This table collects calculated change in volume per atom, density of states near the Fermi level and distance to the site's neighbours for 9 point defects in crystals that contain yttrium. The method throughout is PBEsol, and the program is GPAW 26.7.0.

<table>
<tr><th>crystal</th><th>crystal structure</th><th>defect</th><th>change in volume (%)</th><th>DOS within 0.4 eV of the Fermi level (states/eV per atom)</th><th>mean distance to neighbours (Å)</th></tr>
<tr><td>YMg2</td><td>P6_3/mmc</td><td>25% Sr</td><td>4.477</td><td>1.00</td><td>3.6318</td></tr>
<tr><td>YPb3</td><td>Cu3Au type</td><td>25% Ca</td><td>0.989</td><td>0.52</td><td>3.4171</td></tr>
<tr><td>YRh2</td><td>cubic Laves</td><td>25% La</td><td>1.660</td><td>0.70</td><td>3.1582</td></tr>
<tr><td>YCu</td><td>CsCl type</td><td>Ga-doped, cell of 32 atoms</td><td>0.613</td><td>0.71</td><td>3.0143</td></tr>
<tr><td>YP</td><td>rock salt</td><td>6.25% Zr</td><td>-1.406</td><td>0.14</td><td>2.7052</td></tr>
<tr><td>YGa2</td><td>P6/mmm</td><td>Li-doped, cell of 24 atoms</td><td>-3.473</td><td>0.43</td><td>2.4528</td></tr>
<tr><td>YSc5N6</td><td>P-3m1</td><td>16.7% O</td><td>-0.510</td><td>0.14</td><td>2.2884</td></tr>
<tr><td>YNi4B</td><td>P6/mmm</td><td>25% C</td><td>-0.461</td><td>0.57</td><td>1.9736</td></tr>
<tr><td>YSc3B8</td><td>P6/mmm</td><td>N-doped, cell of 24 atoms</td><td>-2.019</td><td>0.28</td><td>1.7561</td></tr>
</table>

- The distance to the site's neighbours and the change in volume per atom tend to go together here. Where the distance to the site's neighbours is larger, the change in volume per atom is mostly larger as well.
- One exception is YP with 6.25% Zr. Its distance to the site's neighbours is larger than that of YNi4B with 25% C (2.7052 Å against 1.9736 Å), yet its change in volume per atom is smaller (-1.406 % against -0.461 %).
- The largest change in volume per atom in the table belongs to YMg2 with 25% Sr (4.477 %). The smallest change in volume per atom belongs to Li-doped YGa2 (-3.473 %).